**Computed static permittivity, electronic permittivity and minimum direct gap for a set of crystals that contain magnesium**

The following table gives 10 crystals that contain magnesium together with their static permittivity, electronic permittivity and minimum direct gap, as obtained from PBEsol calculations run in VASP.

```
crystal,structure,static relative permittivity,electronic relative permittivity,minimum direct gap (eV)
MgSiP2,Pna2_1,11.31,8.830,1.800
Mg5ZnS6,C2/m,19.46,6.053,2.152
CaMg2ZnCd2Se6,Cm,8.86,5.816,1.441
Mg3TeSeS,Imm2,7.52,4.940,1.993
Mg2SeS,P6_3mc,7.05,4.440,2.648
Mg3Zn2O5,I4/mmm,14.56,4.008,3.101
MgZnO2,Pmc2_1,7.43,3.720,2.020
Mg4AsCl5,P-62m,10.08,3.497,2.482
MgCl2,rutile,7.82,3.068,4.575
MgCN2,I-42d,5.80,2.864,4.342
```

If you sort the table by minimum direct gap, you will find that a larger minimum direct gap generally means a lower electronic permittivity. Look at Mg5ZnS6 and Mg3TeSeS to see that the rule is not strict: Mg5ZnS6 has a larger minimum direct gap (2.152 eV against 1.993 eV), but a higher electronic permittivity (6.053 against 4.940). MgCl2 stands out with the largest minimum direct gap in the table (4.575 eV), while the smallest minimum direct gap belongs to CaMg2ZnCd2Se6 (1.441 eV).